# Computed surface energy, work function and mean nearest-neighbour distance for a set of films with (0001) faces

The table below lists the surface energy, work function and mean nearest-neighbour distance of 8 films with (0001) faces, calculated with PBE in GPAW 26.7.0.

```
crystal      crystal structure    film  surface energy (J/m²)  work function (eV)  mean nearest-neighbour distance (Å)
NbSi2(0001)             P6_422   8.8 Å                   2.25                4.00                                2.581
VSi2(0001)              P6_422   4.2 Å                   2.05                4.32                                2.455
WSi2(0001)              P6_422  11.1 Å                   1.90                4.36                                2.508
Ni(0001)                   hcp   6.1 Å                   1.86                5.11                                2.473
Zr(0001)                   hcp   5.2 Å                   1.53                4.05                                2.956
Mg3Au(0001)           P6_3/mmc   8.5 Å                   0.84                3.21                                2.787
Ag(0001)                   hcp   7.3 Å                   0.78                4.59                                2.920
Te(0001)                P3_121  11.9 Å                   0.32                5.37                                3.103
```

Crystals with a larger mean nearest-neighbour distance generally have a lower surface energy, although the trend is not without exceptions. NbSi2(0001) and Ni(0001) go against this tendency. NbSi2(0001) has the larger mean nearest-neighbour distance (2.581 Å against 2.473 Å), yet its surface energy is higher (2.25 J/m² against 1.86 J/m²). The mean nearest-neighbour distance ranges from 2.455 Å for VSi2(0001) to 3.103 Å for Te(0001).